Calculated gap between filled and empty levels, substitution energy and maximum atomic spin moment for arsenic-doped crystals that contain selenium

What this table holds is the gap between filled and empty levels, substitution energy and maximum atomic spin moment of 12 arsenic-doped crystals that contain selenium. None of it is measured: every value comes from PBEsol calculations run in GPAW.

| crystal | crystal structure | defect | gap between filled and empty levels (eV) | substitution energy (eV) | max. spin moment of an atom (μB) |
|---|---|---|---|---|---|
| Mg4Se3S | Pm | As-doped, cell of 32 atoms | 0.435 | 3.34 | 0.2 |
| Mg4TeSe3 | P-43m | As-doped, cell of 32 atoms | 0.000 | 2.82 | 0.2 |
| Mg4Te3Se | P-4m2 | As-doped, cell of 32 atoms | 0.298 | 2.64 | 0.2 |
| CaY2Te2Se2 | P2/m | As-doped, cell of 28 atoms | 0.172 | 2.53 | 0.2 |
| NaInSe2 | R-3m | As-doped, cell of 28 atoms | 0.000 | 2.17 | 0.1 |
| Al2SeS | – | As-doped, sheet, cell of 36 atoms | 0.394 | 2.15 | 0.2 |
| VTl3Se4 | I-43m | As-doped, cell of 32 atoms | 0.000 | 2.02 | 0.1 |
| Al2Se3 | Cc | As-doped, cell of 30 atoms | 0.018 | 1.93 | 0.3 |
| Al6Te2Se3S | – | As-doped, sheet, cell of 36 atoms | 0.221 | 1.84 | 0.2 |
| GeSnSeS3 | P1 | As-doped, cell of 36 atoms | 0.337 | 1.38 | 0.2 |
| Ga2TeSe2 | I4_1md | As-doped, cell of 30 atoms | 0.197 | 1.36 | 0.3 |
| BaNiSe2 | R-3m | As-doped, cell of 32 atoms | 0.000 | 1.04 | 1.1 |

Sorting by gap between filled and empty levels leaves the substitution energies scattered, so for this set there is no clear link between them. Of the crystals here, 4 contain sulfur. Their mean gap between filled and empty levels is 0.347 eV, against 0.086 eV for the others.

These are neutral defects, and each energy is for atoms exchanged with the pure elements.